In this example we consider 10 crystals of space group R3 that contain sulfur. For each of them the Debye temperature, Poisson's ratio and lattice parameter a were calculated at the SevenNet-l3i5 level using SevenNet 0.13.0, and the results are collected in the following table.

\begin{tabular}{lrrr}
\hline
crystal & elastic Debye temperature (K) & Poisson's ratio & a (Å) \\
\hline
Al2GaInS6 & 352 & 0.35 & 6.2681 \\
ScAlGaInS6 & 342 & 0.35 & 6.3385 \\
Mg2GeSnS6 & 325 & 0.34 & 6.3883 \\
Sc2GaInS6 & 304 & 0.35 & 6.4606 \\
AlGaIn2S6 & 298 & 0.36 & 6.3842 \\
Al3GaIn4S12 & 296 & 0.36 & 6.3994 \\
LiTi2SbS6 & 282 & 0.34 & 6.2620 \\
Zn6Se5S & 251 & 0.33 & 6.9590 \\
Cd6Se5S & 178 & 0.36 & 7.5508 \\
Hg6Se5S & 135 & 0.37 & 7.6238 \\
\hline
\end{tabular}

There is a general tendency for the Debye temperature to be lower where the lattice parameter a is larger. The tendency does not hold for every pair. Compare Mg2GeSnS6 and LiTi2SbS6: Mg2GeSnS6 has the larger lattice parameter a (6.3883 Å against 6.2620 Å), while its Debye temperature is higher (325 K against 282 K).

In the series Zn6Se5S 251 K, Cd6Se5S 178 K, Hg6Se5S 135 K, a single element is replaced by the next one down its group, and each replacement lowers the Debye temperature. Among these crystals, the Debye temperature is highest for Al2GaInS6 and lowest for Hg6Se5S, with values of 352 K and 135 K respectively. Of the crystals in the table, 3 contain selenium. Their mean Debye temperature is 188 K, whereas the remaining crystals have a mean of 314 K.